Crystals of two elements: volume per atom, elastic constant C44 and shear modulus

For 13 crystals of two elements we calculated the volume per atom, elastic constant C44 and shear modulus with r2SCAN, using GPAW. The results are collected in the table below. Unlike the other columns, the mean atomic mass is obtained from the formula rather than from the calculations.

```
crystal,volume per atom (Å³),C44 (GPa),mean atomic mass (u),shear modulus (GPa)
BaCl2 (fluorite),33.2,10,69.4,12.7
CdTe (zinc blende),35.0,20,120.0,14.4
Al2Ir (antifluorite),16.8,48,82.1,44.6
ZrAl (P4/mmm),19.2,103,59.1,60.7
Pd3Ru (Cu3Au type),14.6,121,105.1,90.8
CdTe (P6_422),31.2,20,120.0,18.6
LaTl3 (Cu3Au type),28.6,26,188.0,22.0
CaSn3 (Cu3Au type),26.6,27,99.1,22.6
ZnO (rock salt),9.7,94,40.7,71.2
NbP2 (I4/mmm),14.4,65,51.6,106.5
Ca2Ge (antifluorite),30.9,22,50.9,27.0
TiZn (CsCl type),15.2,108,56.6,55.0
PdS (P4_2/mmc),18.9,13,69.2,21.5
```

A higher shear modulus is, on the whole, accompanied by a higher elastic constant C44. The comparison of NbP2 with TiZn runs counter to this trend. Although NbP2 has the higher shear modulus of the two (106.5 GPa against 55.0 GPa), its elastic constant C44 is lower (65 GPa against 108 GPa). Values of the shear modulus range from 12.7 GPa for BaCl2 to 106.5 GPa for NbP2.